# Point defects in crystals that contain molybdenum: gap between filled and empty levels and defect formation energy

This table lists the gap between filled and empty levels and defect formation energy of 13 point defects in crystals that contain molybdenum, which I calculated with PBE+D3(BJ) in GPAW.

| crystal | crystal structure | defect | gap between filled and empty levels (eV) | defect formation energy (eV) |
|---|---|---|---|---|
| WMoTeS3 | Imm2 | S-on-Te antisite, cell of 24 atoms | 0.509 | -1.41 |
| W2Mo2Se3S5 | P3m1 | W-on-Mo antisite (site 1 of 2), cell of 36 atoms | 0.377 | 0.14 |
| Mo4TeSe7 | P3m1 | Te-on-Se antisite (site 1 of 7), cell of 36 atoms | 0.398 | 0.66 |
| WMoSe2S2 | P-6m2 | O interstitial, cell of 25 atoms | 0.692 | 0.90 |
| W3MoS8 | P-6m2 | Cu interstitial, cell of 49 atoms | 0.000 | 1.81 |
| WMoS4 | P-6m2 | S vacancy (next to 3 Mo), −3% biaxial strain in the (0001) plane, cell of 23 atoms | 0.378 | 2.94 |
| WMoTeSe3 | P3m1 | Se vacancy (site 2 of 6), cell of 35 atoms | 0.000 | 3.17 |
| WMo3Se8 | Pmm2 | Se vacancy (site 3 of 4), cell of 23 atoms | 0.219 | 3.18 |
| MoS2 | P6_3/mmc | S vacancy, +1.5% biaxial strain in the (0001) plane, cell of 23 atoms | 0.079 | 3.49 |
| WMoTe2S2 | P-6m2 | Te-on-Mo antisite, cell of 24 atoms | 0.000 | 3.82 |
| WMoO4 | P-6m2 | O vacancy (next to 3 Mo), cell of 23 atoms | 0.118 | 4.46 |
| W2Mo2Se5S3 | P3m1 | S-on-Mo antisite (next to 6 Se), cell of 36 atoms | 0.000 | 4.77 |
| W3MoSe7S | P3m1 | W vacancy (site 3 of 3), cell of 35 atoms | 0.000 | 5.22 |

I see a tendency for crystals with a higher defect formation energy to have a smaller gap between filled and empty levels, with some exceptions. The O vacancy in WMoO4 has a higher defect formation energy than the Cu interstitial in W3MoS8 (4.46 eV against 1.81 eV), yet its gap between filled and empty levels is larger (0.118 eV against 0.000 eV). The tendency likewise fails for the O interstitial in WMoSe2S2 against the W-on-Mo antisite in W2Mo2Se3S5. The defect formation energy is higher for the O interstitial in WMoSe2S2 (0.90 eV) than for the W-on-Mo antisite in W2Mo2Se3S5 (0.14 eV), while the gap between filled and empty levels is larger for the O interstitial in WMoSe2S2 (0.692 eV) than for the W-on-Mo antisite in W2Mo2Se3S5 (0.377 eV). For the defects, the charge is zero and the reference for exchanged atoms is the pure elements.